# Crystals that contain zinc, maximum atomic spin moment, mean nearest-neighbour distance and density

The 10 crystals that contain zinc in the table are listed with their maximum atomic spin moment, mean nearest-neighbour distance and density. These were obtained from calculations with LDA in VASP 6.6.1. The mean atomic mass is not a calculated result. It follows from the formula.

| crystal | mean atomic mass (u) | max. spin moment of an atom (μB) | mean nearest-neighbour distance (Å) | density (g/cm³) |
|---|---|---|---|---|
| CeZnSbO (P4/nmm) | 86 | 0.9 | 2.5066 | 7.5 |
| Mn6ZnGaN2 (Fm-3m) | 49 | 1.0 | 1.9991 | 8.1 |
| Mn3ZnN (Pm-3m) | 49 | 1.1 | 1.9993 | 8.1 |
| Zn3Be3FeCo (P-4m2) | 42 | 1.5 | 2.3792 | 6.9 |
| PrZnSbO (P4/nmm) | 86 | 1.9 | 2.4932 | 7.5 |
| MnZnTe2 (Pnnm) | 94 | 2.7 | 2.6941 | 7.6 |
| ZnCr2Se4 (spinel) | 69 | 2.9 | 2.4293 | 5.9 |
| MnZnTe2 (P4/mmm) | 94 | 3.7 | 2.7762 | 7.2 |
| MnZnTe2 (R3m) | 94 | 4.0 | 2.6177 | 5.6 |
| MnZnTe2 (P-4m2) | 94 | 4.1 | 2.6201 | 5.6 |

Highest value of maximum atomic spin moment: MnZnTe2 (P-4m2), 4.1 μB. Lowest value: CeZnSbO, 0.9 μB. Crystals with a higher density mostly have a smaller maximum atomic spin moment. Compare Mn3ZnN with CeZnSbO: the density is 8.1 g/cm³ and 7.5 g/cm³, so Mn3ZnN has the higher density. The maximum atomic spin moment of Mn3ZnN (1.1 μB) is nevertheless larger than that of CeZnSbO (0.9 μB).